Calculations with VASP at the PBEsol level furnish the Drude plasma energy and c-axis product of resistivity and mean free path of the 17 crystals that contain rhodium collected in the following table. The column giving the mean atomic mass is derived from the formula, not from the calculations.

```
crystal    structure  mean atomic mass (u)  Drude plasma energy (eV)  c-axis product of resistivity and mean free path (×10⁻¹⁶ Ω m²)
TaRhIr2       P4/mmm                167.07                      5.44                                                           12.97
PtRh          P4/mmm                149.00                      9.09                                                            3.14
AgRh          P4/mmm                105.39                      6.52                                                            7.93
RhRu          P4/mmm                101.99                      9.65                                                            3.81
RhRu5          P-6m2                101.38                      7.92                                                            5.26
TiAlRhIr        P4mm                 92.49                      4.30                                                           36.14
Hf2Al3Rh        R-3m                 90.14                      3.78                                                            9.76
NiRhRu          I4mm                 87.56                      6.62                                                            6.31
CdRhGe3         I4mm                 86.64                      5.46                                                           29.87
CoRh            R-3m                 80.92                      7.68                                                            4.43
LaRh3B2       P6/mmm                 78.21                      5.23                                                            5.11
Cu2Rh      CdI2 type                 76.67                      6.65                                                            7.91
Al3NiPtRh       P3m1                 72.94                      6.20                                                            8.45
Ti2CuRh         P4mm                 65.55                      3.62                                                           12.63
Al3NiRh2      P4/mmm                 57.58                      4.98                                                           10.28
Al3NiRhRu       P4mm                 57.27                      4.38                                                           25.50
Al3Cu2Rh      P4/mmm                 51.82                      5.77                                                           13.50
```

Of the crystals in the table, TiAlRhIr has the largest c-axis product of resistivity and mean free path, at 36.14 ×10⁻¹⁶ Ω m², and PtRh the smallest, at 3.14 ×10⁻¹⁶ Ω m². There is a general tendency for the c-axis product of resistivity and mean free path to be smaller in those crystals whose Drude plasma energy is higher. Compare CdRhGe3 with Hf2Al3Rh: the Drude plasma energy is higher for CdRhGe3 (5.46 eV, against 3.78 eV), whereas the c-axis product of resistivity and mean free path is larger (29.87 ×10⁻¹⁶ Ω m², against 9.76 ×10⁻¹⁶ Ω m²).